We report the effective hole mass and band gap of 16 crystals that contain mercury, calculated at the mBJ level with VASP 6.6.1. All structures had been optimised with r2SCAN before the present calculations.

| crystal | structure | hole mass (mₑ) | band gap (eV) |
|---|---|---|---|
| HgS | wurtzite | 0.3 | 0.7 |
| Zn2HgS3 | R3m | 0.7 | 1.9 |
| AgHgBiS3 | Cc | 1.0 | 1.7 |
| Cd3Hg3SeS5 | P3m1 | 0.4 | 1.1 |
| MgHgO2 | R-3m | 1.7 | 3.1 |
| AgHgAsS3 | Cc | 1.2 | 1.8 |
| Zn2CdHg2S5 | Imm2 | 0.6 | 1.9 |
| CsHgAs3O6 | R3 | 1.0 | 2.7 |
| Cd2Hg2TeSeS2 | Amm2 | 0.3 | 0.6 |
| CdHgS2 | R3m | 0.4 | 1.4 |
| Cd2HgSeS2 | Imm2 | 0.4 | 1.5 |
| AgHgSbS3 | Cc | 0.9 | 1.6 |
| AgHgPS3 | Cc | 1.5 | 1.8 |
| Zn3HgSeS3 | R3m | 0.5 | 2.2 |
| Hg3SeS2 | R3 | 0.2 | 0.4 |
| ZnCd2HgS4 | Pm | 0.5 | 1.9 |

The largest effective hole mass in the table belongs to MgHgO2 (1.7 mₑ), and the smallest to Hg3SeS2 (0.2 mₑ). A larger effective hole mass is, for the most part, accompanied by a larger band gap. AgHgBiS3 and Zn3HgSeS3 run counter to this tendency. The effective hole mass of AgHgBiS3 (1.0 mₑ) exceeds that of Zn3HgSeS3 (0.5 mₑ), whereas the band gap of AgHgBiS3 (1.7 eV) is smaller than that of Zn3HgSeS3 (2.2 eV).